# Calculated maximum zone-centre phonon frequency without LO shift and lattice parameter c for crystals of space group P31m

This file holds maximum zone-centre phonon frequency without LO shift and lattice parameter c for 9 crystals of space group P31m. The values come from r2SCAN calculations run in the unnamed plane-wave code.

<table>
<tr><th>crystal</th><th>max. phonon at Γ, no LO shift (cm⁻¹)</th><th>c (Å)</th></tr>
<tr><td>MgZn2Cd3O6</td><td>558</td><td>5.6260</td></tr>
<tr><td>Al5InP6</td><td>449</td><td>6.4321</td></tr>
<tr><td>Al5InSb6</td><td>318</td><td>7.2460</td></tr>
<tr><td>Al5InN6</td><td>775</td><td>5.1026</td></tr>
<tr><td>Rb3As5O9</td><td>853</td><td>5.7495</td></tr>
<tr><td>Al5InAs6</td><td>362</td><td>6.6669</td></tr>
<tr><td>Si3Ge6SnPb2</td><td>347</td><td>6.9057</td></tr>
<tr><td>K3As5O9</td><td>857</td><td>5.5791</td></tr>
<tr><td>In6As5N</td><td>483</td><td>6.8453</td></tr>
</table>

Among these crystals, the maximum zone-centre phonon frequency without LO shift of K3As5O9 is highest, at 857 cm⁻¹. The maximum zone-centre phonon frequency without LO shift of Al5InSb6 is lowest, at 318 cm⁻¹. As a rule of thumb, a larger lattice parameter c comes with a lower maximum zone-centre phonon frequency without LO shift in this table. Some crystals do not follow it. The trend does not hold for Rb3As5O9 and MgZn2Cd3O6. Lattice parameter c: 5.7495 Å for Rb3As5O9, 5.6260 Å for MgZn2Cd3O6. Maximum zone-centre phonon frequency without LO shift: 853 cm⁻¹ for Rb3As5O9, 558 cm⁻¹ for MgZn2Cd3O6. So Rb3As5O9 has the larger lattice parameter c, but its maximum zone-centre phonon frequency without LO shift is higher. Of the crystals listed, 3 contain oxygen. On average their maximum zone-centre phonon frequency without LO shift is 756 cm⁻¹. The other crystals average 456 cm⁻¹. MgZn2Cd3O6 and K3As5O9 are close in lattice parameter c, with 5.6260 Å and 5.5791 Å. Still, their values of maximum zone-centre phonon frequency without LO shift are far apart, 558 cm⁻¹ and 857 cm⁻¹.